Computed effective electron masses across crystals that contain indium

Calculations with LDA in CP2K gave the effective electron masses of 17 crystals that contain indium, which are listed here. The mean atomic mass in the table is taken from the chemical formula, not from the calculations.

| crystal | mean atomic mass (u) | electron mass (mₑ) |
|---|---|---|
| VInSi2O8 (I-4m2) | 29 | 1.857 |
| Sc2Al2InN5 (C2/m) | 33 | 0.526 |
| ScAlGaInN4 (Cm) | 39 | 0.507 |
| Y3InSe3S3 (R3m) | 71 | 0.502 |
| Al2InN3 (P-3m1) | 35 | 0.360 |
| Al3Ga2InP6 (P31m) | 43 | 0.298 |
| In2Ge2O7 (C2/m) | 44 | 0.250 |
| YAl2Ga2InN6 (C2) | 40 | 0.244 |
| GaInO3 (C2/m) | 47 | 0.184 |
| YAlIn2N4 (P1) | 50 | 0.176 |
| Ga2InP3 (Cm) | 58 | 0.171 |
| ZnIn4CdO8 (F-43m) | 55 | 0.168 |
| Al2GaIn2N5 (R3m) | 42 | 0.151 |
| AlGaIn2Se6 (Cm) | 80 | 0.150 |
| Al3InAs4 (R3m) | 62 | 0.080 |
| Al4GaIn3As8 (Amm2) | 70 | 0.061 |
| Ga2InAs2P (I-4m2) | 73 | 0.026 |

At 1.857 mₑ, the effective electron mass of VInSi2O8 is the largest in the set. That of Ga2InAs2P, 0.026 mₑ, is the smallest. As a rule, though with exceptions, the crystals with a larger effective electron mass have a lower mean atomic mass. Y3InSe3S3 and Al2GaIn2N5 run against this tendency: Y3InSe3S3 has the larger effective electron mass (0.502 mₑ against 0.151 mₑ), yet its mean atomic mass is higher (71 u against 42 u). Al2GaIn2N5 and AlGaIn2Se6 match closely in effective electron mass (0.151 mₑ, 0.150 mₑ) but not in mean atomic mass (42 u, 80 u).